# Point defects in crystals that contain cobalt: density of states near the Fermi level, change in volume per atom and distance to the site's neighbours

This table holds density of states near the Fermi level, change in volume per atom and distance to the site's neighbours for 10 point defects in crystals that contain cobalt, each obtained from PBEsol calculations run in Quantum ESPRESSO.

```
crystal    crystal structure                      defect  DOS within 0.4 eV of the Fermi level (states/eV per atom)  change in volume (%)  mean distance to neighbours (Å)
ZrCo2Si2              I4/mmm                      10% Fe                                                       0.56                 0.164                           2.2117
Co3NiSi8               Pm-3m                    12.5% As                                                       0.25                 2.728                           2.3572
LaCo2P2               I4/mmm                      25% Cl                                                       0.82                 0.613                           2.3600
AlCoCu          half-Heusler                    12.5% Zn                                                       1.16                 0.029                           2.3605
Al2GaCo2                P3m1  Zn-doped, cell of 30 atoms                                                       0.74                -0.170                           2.3959
FeCo               CsCl type  Ru-doped, cell of 32 atoms                                                       0.85                 1.122                           2.4798
CoNiCu                  P3m1                      25% Li                                                       1.01                -0.350                           2.4914
Al4CoNi3                R-3m  Ru-doped, cell of 32 atoms                                                       0.51                 1.182                           2.5149
Hf4Co7Ge6              Im-3m  Zn-doped, cell of 34 atoms                                                       0.53                 1.960                           2.5591
CoNiPt                  P3m1                      25% Pd                                                       1.10                 2.711                           2.6304
```

CoNiPt with 25% Pd has the largest distance to the site's neighbours in the table, 2.6304 Å, and ZrCo2Si2 with 10% Fe the smallest, 2.2117 Å. Sorting by change in volume per atom gives no recognizable pattern in distance to the site's neighbours.